The entries of the following table give the density of states near the Fermi level and Fermi velocity of 13 crystals of space group R3m, as computed with SCAN in VASP. Before these calculations, the structures were relaxed with a different method, PBEsol. The mean atomic mass given in the table is not a calculated result but follows directly from the chemical formula.

| crystal | DOS within 0.2 eV of the Fermi level (states/eV per atom) | mean atomic mass (u) | mean Fermi velocity (×10⁵ m/s) |
|---|---|---|---|
| CdHgTeSe | 0.481 | 130 | 5.3 |
| ZnHgTeSe | 0.505 | 118 | 5.6 |
| BiSe3 | 0.634 | 111 | 6.7 |
| MgHgTeSe | 0.301 | 108 | 4.5 |
| GaAgTeS | 0.334 | 84 | 6.4 |
| Fe2AsI | 0.454 | 78 | 2.4 |
| AlAgTeS | 0.196 | 74 | 5.4 |
| CdSiAs2 | 0.254 | 73 | 3.7 |
| GaAgSeO | 0.220 | 68 | 4.1 |
| Fe2AsBr | 0.725 | 67 | 1.8 |
| ZrNbSiC | 0.634 | 56 | 3.9 |
| Fe2AsCl | 0.709 | 56 | 1.8 |
| TiAl2Cu | 0.547 | 41 | 3.2 |

On the whole, the mean atomic mass follows the Fermi velocity, with crystals of higher Fermi velocity mostly showing a higher mean atomic mass. Comparing GaAgTeS with CdHgTeSe shows a departure from the tendency: GaAgTeS has the higher Fermi velocity (6.4 ×10⁵ m/s versus 5.3 ×10⁵ m/s) but the lower mean atomic mass (84 u versus 130 u). Comparing CdHgTeSe with AlAgTeS is instructive here: their Fermi velocity differs only slightly, 5.3 ×10⁵ m/s against 5.4 ×10⁵ m/s, while their mean atomic mass is clearly different, 130 u against 74 u. The 3 crystals that contain iron have a mean Fermi velocity of 2.0 ×10⁵ m/s, while the mean for the remaining crystals is 4.9 ×10⁵ m/s.